# Density, band gap, formation energy and mean nearest-neighbour distance of crystals that contain strontium

This table gives calculated values of the density, band gap, formation energy and mean nearest-neighbour distance for 6 crystals that contain strontium, obtained with WC in GPAW.

```
crystal           structure  density (g/cm³)  band gap (eV)  formation energy (eV/atom)  mean nearest-neighbour distance (Å)
BaSrTi2O6               R3m              5.6           2.07                     −3.2079                                 2.07
BaSrTe2O6                Pm              5.6           2.25                     −1.9909                                 2.03
SrTiO3     cubic perovskite              5.1           1.85                     −3.2403                                 2.11
SrCaF4               P4/mmm              3.9           6.98                     −3.9214                                 2.40
BaSrF4               P4/mmm              4.7           6.62                     −3.8839                                 2.55
SrCu2O2            I4_1/amd              5.7           1.73                     −1.3843                                 1.96
```

Crystals with a higher formation energy tend to have a higher density.